Crystals of space group P-4m2: minimum direct gap and elastic constant C12

For 6 crystals of space group P-4m2 we have calculated the minimum direct gap and elastic constant C12 with LDA, using Quantum ESPRESSO, and the results are collected in the following table.

| crystal | minimum direct gap (eV) | C12 (GPa) |
|---|---|---|
| ZnCd2HgS4 | 0.570 | 44 |
| InBN2 | 0.909 | 78 |
| GaBP2 | 0.580 | 38 |
| ZnCd2HgTe4 | 0.248 | 29 |
| ScInN2 | 2.063 | 85 |
| B2PN | 0.354 | 43 |

- The largest minimum direct gap in the table belongs to ScInN2 (2.063 eV), the smallest to ZnCd2HgTe4 (0.248 eV).
- A higher elastic constant C12 mostly goes together with a larger minimum direct gap in this table, although some crystals depart from this.
- One departure from the rule is found in ZnCd2HgS4, whose elastic constant C12 of 44 GPa is higher than the 38 GPa of GaBP2, while its minimum direct gap of 0.570 eV is smaller than the 0.580 eV of GaBP2.
- Averaged over the 3 crystals that contain nitrogen, the minimum direct gap comes to 1.109 eV, compared with 0.466 eV for the rest.